The table lists minimum direct gaps for 9 crystals that contain silicon, calculated with PBE+U in SIESTA. Structures used here come from an earlier relaxation with r2SCAN. Mean atomic masses are derived from the formulas, not from the calculations.

\begin{tabular}{lrrr}
\hline
crystal & structure & mean atomic mass (u) & minimum direct gap (eV) \\
\hline
SiCO4 & P-3m1 & 17.3 & 1.88 \\
Mg2SiSnO6 & R3 & 29.1 & 3.73 \\
TiSiO4 & P-3m1 & 23.3 & 3.66 \\
ZrSi3O8 & Immm & 25.3 & 3.05 \\
SnSiO4 & P-3m1 & 35.1 & 1.68 \\
HfSiO4 & P-3m1 & 45.1 & 4.14 \\
Mg2ZrSiO6 & R3 & 26.4 & 4.76 \\
Mg2TiSiO6 & R3 & 22.1 & 3.89 \\
Mg2SiGeO6 & R3 & 24.5 & 4.90 \\
\hline
\end{tabular}

No clear relation between minimum direct gap and mean atomic mass is seen in this table. Of all entries, Mg2SiGeO6 shows the largest minimum direct gap (4.90 eV) and SnSiO4 the smallest (1.68 eV). Averaged over the 4 entries that contain magnesium, the minimum direct gap is 4.32 eV, compared with 2.88 eV for the rest.